Data set of crystals that contain zirconium: minimum direct gaps

The minimum direct gaps listed here for 10 crystals that contain zirconium are calculated values. We obtained them with MS2 in VASP 6.6.1. Before these calculations, all structures had been relaxed with PBE. Keep in mind that the mean atomic mass is fixed by the formula alone and is not a calculated result.

```
crystal           structure  minimum direct gap (eV)  mean atomic mass (u)
ZrTiO4                I-4m2                    2.869                 33.85
Zr2SiSnO8             I-4m2                    3.624                 38.10
Sr2ZrTiO6              I4/m                    2.967                 41.03
Sr2ZrTiO6              Pmm2                    3.208                 41.03
SrZrO3     cubic perovskite                    3.985                 45.37
SrZrO3                 Amm2                    4.093                 45.37
BaCaZr2O6            P4/mmm                    3.879                 45.59
ZrHf2TiO8              Cmm2                    2.896                 52.01
BaZrO3     cubic perovskite                    3.691                 55.31
PbZrO3                 Amm2                    2.938                 69.28
```

The mean atomic mass and the minimum direct gap do not follow each other in any clear way here. The minimum direct gap ranges from 2.869 eV for ZrTiO4 to 4.093 eV for SrZrO3 (Amm2). If you separate the 4 crystals that contain titanium from the others, their mean minimum direct gap is 2.985 eV, against 3.702 eV for the remainder.